# The minimum direct gap, maximum zone-centre phonon frequency without LO shift, minimum optical phonon frequency and density of crystals of space group I4/mmm that contain fluorine

Below are calculated values of the minimum direct gap, maximum zone-centre phonon frequency without LO shift, minimum optical phonon frequency and density for 6 crystals of space group I4/mmm that contain fluorine. The method is PBEsol, and the program is Quantum ESPRESSO 7.5.

| crystal | minimum direct gap (eV) | max. phonon at Γ, no LO shift (cm⁻¹) | min. optical phonon at Γ (cm⁻¹) | density (g/cm³) |
|---|---|---|---|---|
| Ag3Cl2F | 1.97 | 281.2 | 16 | 6.22 |
| K2MgF4 | 6.76 | 485.0 | 111 | 2.88 |
| Na2MgF4 | 5.98 | 574.4 | -51 | 2.74 |
| Na2Li3F5 | 6.88 | 603.1 | -107 | 2.65 |
| Na3Cl2F | 4.86 | 282.8 | -102 | 2.28 |
| Li3Cl2F | 6.18 | 520.8 | -220 | 2.15 |

The minimum direct gap is largest for Na2Li3F5, with 6.88 eV. It is smallest for Ag3Cl2F, with 1.97 eV. Crystals with a larger minimum direct gap mostly have a higher maximum zone-centre phonon frequency without LO shift as well. There are exceptions. K2MgF4 and Na2MgF4 go against this tendency. The minimum direct gap of K2MgF4 is larger, 6.76 eV against 5.98 eV. Yet its maximum zone-centre phonon frequency without LO shift is lower, 485.0 cm⁻¹ against 574.4 cm⁻¹. Among the crystals, 3 contain chlorine. Their mean minimum direct gap is 4.34 eV, against 6.54 eV for the rest. Imaginary phonon frequencies are written here with a negative sign. Their presence means that this form of the structure is not stable.